**Electron affinity, minimum direct gap and ionisation energy for a set of films that contain chlorine**

Here you will find 9 films that contain chlorine, each with its electron affinity, minimum direct gap and ionisation energy. None of these values are measured. They come from PBE calculations run in SIESTA. The atomic positions and cell shapes were taken from a prior relaxation with PBEsol.

```
crystal,crystal structure,film,electron affinity (eV),minimum direct gap (eV),ionisation energy (eV)
Rb4PCl(100),Pmn2_1,10.7 Å,0.84,0.23,1.01
Ca2NCl(11-20),R-3m,9.0 Å,0.93,1.35,2.22
Cs3Rb3IBr2Cl3(100),Cmm2,8.7 Å,0.59,4.06,4.65
Cs5Br4Cl(100),I4/m,11.3 Å,0.68,4.49,5.17
BaCSNCl(010),P2_1/m,6.9 Å,1.40,3.94,5.25
K5Br2Cl3(100),Immm,6.7 Å,0.97,4.29,5.27
LaClO(100),P4/nmm,8.1 Å,1.21,4.56,5.56
Na3Li3I2Cl4(110),P2/m,6.9 Å,1.62,4.34,5.93
KClO4(001),Pnma,3.6 Å,1.14,5.94,7.08
```

Across the table, a higher ionisation energy tends to go with a larger minimum direct gap. K5Br2Cl3(100) and Cs5Br4Cl(100) are an example where the tendency fails: the ionisation energy of K5Br2Cl3(100) is higher (5.27 eV against 5.17 eV), and still its minimum direct gap, 4.29 eV, is smaller than the 4.49 eV found for Cs5Br4Cl(100). KClO4(001) has the highest ionisation energy in the table, at 7.08 eV. The lowest ionisation energy belongs to Rb4PCl(100), at 1.01 eV.